Listed here are density and mean nearest-neighbour distance for 9 crystals that contain tungsten. The values were obtained from calculations with PET-MAD-S 1.6 in UPET.

```
crystal   structure  density (g/cm³)  mean nearest-neighbour distance (Å)
Ta3WMoC5       Imm2            13.59                                 2.20
WMo3           R-3m            12.34                                 2.74
HfW2N3        P-3m1            15.26                                 2.18
W2SeO9       P4/mmm             6.28                                 1.85
Hf4WC5         Immm            13.34                                 2.26
Nb3WO8         Cmmm             7.05                                 2.00
Ba2SrWO6        R-3             6.73                                 2.13
Nb3WO8         P2/m             7.06                                 2.00
ZrWO4         I-4m2             7.31                                 2.02
```

In general, the density is higher where the mean nearest-neighbour distance is larger. One exception is given by WMo3 and HfW2N3, with values of mean nearest-neighbour distance of 2.74 Å and 2.18 Å and values of density of 12.34 g/cm³ and 15.26 g/cm³. Here the crystal with the larger mean nearest-neighbour distance, WMo3, has the lower density. Among the listed crystals, 5 contain oxygen. Their mean density is 6.89 g/cm³, compared with 13.63 g/cm³ for the rest. The highest density in the table is found for HfW2N3 (15.26 g/cm³), the lowest for W2SeO9 (6.28 g/cm³).